## Calculated density of states near the Fermi level, volume per atom and density of crystals of space group P4/mmm that contain oxygen

For 6 crystals of space group P4/mmm that contain oxygen, this entry gives density of states near the Fermi level, volume per atom and density as obtained from PBE calculations in GPAW. Mean atomic masses in the table come directly from the formulas, not from the calculations.

| crystal | DOS within 0.2 eV of the Fermi level (states/eV per atom) | volume per atom (Å³) | density (g/cm³) | mean atomic mass (u) |
|---|---|---|---|---|
| Ba2HfReO6 | 0.269 | 14.09 | 8.7 | 74 |
| NbSnPb2O6 | 0.317 | 14.01 | 8.6 | 72 |
| FePbCO2 | 0.380 | 12.05 | 8.5 | 61 |
| SrNb2SnO6 | 0.351 | 13.36 | 6.1 | 49 |
| KLaNb2O6 | 0.291 | 13.27 | 5.8 | 46 |
| Rb2Sn2O5 | 0.102 | 16.83 | 5.4 | 54 |

Rb2Sn2O5 shows the largest volume per atom in the table (16.83 Å³), while FePbCO2 shows the smallest (12.05 Å³). Crystals with a higher density of states near the Fermi level tend to have a smaller volume per atom. Against the trend, NbSnPb2O6 combines a higher density of states near the Fermi level than KLaNb2O6 (0.317 states/eV per atom versus 0.291 states/eV per atom) with a larger volume per atom (14.01 Å³ versus 13.27 Å³). Split by whether they contain tin, the crystals give mean volumes per atom of 14.73 Å³ for the 3 that do and 13.14 Å³ for the others.